The unnamed code was used with r2SCAN to calculate the band gap and volume per atom of the 9 crystals of space group R-3m that contain oxygen tabulated below. The mean atomic mass is not a calculated result. It follows directly from the chemical formula.

| crystal | mean atomic mass (u) | band gap (eV) | volume per atom (Å³) |
|---|---|---|---|
| LiTiO2 | 21.7 | 0.000 | 8.97 |
| Mg3ZnO4 | 25.3 | 4.117 | 9.40 |
| NaWO2 | 59.7 | 0.000 | 10.26 |
| Zn2HgO3 | 63.2 | 0.875 | 12.02 |
| NaLuO2 | 57.5 | 4.417 | 13.05 |
| LiBiO2 | 62.0 | 1.522 | 13.43 |
| TlCuO2 | 75.0 | 0.000 | 15.26 |
| LiAg3O2 | 60.4 | 1.139 | 16.19 |
| Rb2Sn2O3 | 65.2 | 1.369 | 23.30 |

Of the crystals listed, LiTiO2 has the smallest volume per atom (8.97 Å³) and Rb2Sn2O3 the largest (23.30 Å³). As a rule, though not without exception, a higher mean atomic mass is accompanied by a larger volume per atom in this set. Zn2HgO3 and LiAg3O2 go against this tendency. The mean atomic mass of Zn2HgO3 is higher (63.2 u compared with 60.4 u), but its volume per atom, at 12.02 Å³, is smaller than the 16.19 Å³ of LiAg3O2. Although their mean atomic mass is almost identical, 59.7 u for NaWO2 and 60.4 u for LiAg3O2, the two differ markedly in volume per atom: 10.26 Å³ against 16.19 Å³.